# Crystals that contain zinc: calculated minimum direct gaps

We compute the minimum direct gaps of 13 crystals that contain zinc with WC, using SIESTA 5.4.2, and collect the results in the table below. The geometries stem from an earlier relaxation at the PBE level. The mean atomic mass does not come from the calculations but follows directly from the formula.

| crystal | structure | minimum direct gap (eV) | mean atomic mass (u) |
|---|---|---|---|
| ZnCdC2O6 | R-3 | 4.02 | 30 |
| Mg6ZnS7 | R-3m | 2.27 | 31 |
| Mg2ZnO3 | Immm | 3.26 | 27 |
| LaZnPO | P4/nmm | 0.68 | 63 |
| ZnSnPb6Te8 | P2/m | 0.62 | 153 |
| MgZnO2 | P3m1 | 1.75 | 30 |
| MgZn3O4 | P3m1 | 1.13 | 36 |
| CdZnS2 | R3m | 1.32 | 60 |
| MgZnCd2Se4 | I-4 | 1.12 | 79 |
| Zn5Te3Se2 | R3m | 0.57 | 87 |
| Y2ZnSe4 | spinel | 0.24 | 80 |
| ZnAl2Se4 | spinel | 1.55 | 62 |
| Mg3ZnO4 | P3m1 | 2.12 | 25 |

ZnCdC2O6 has the largest minimum direct gap in the table (4.02 eV), and Y2ZnSe4 has the smallest minimum direct gap (0.24 eV). A larger minimum direct gap mostly goes with a lower mean atomic mass in this set. One exception is ZnCdC2O6: its minimum direct gap is larger than that of Mg3ZnO4 (4.02 eV against 2.12 eV), yet its mean atomic mass is higher (30 u against 25 u). For the 6 entries that contain oxygen, the average minimum direct gap comes to 2.16 eV, while the remaining entries average 1.10 eV.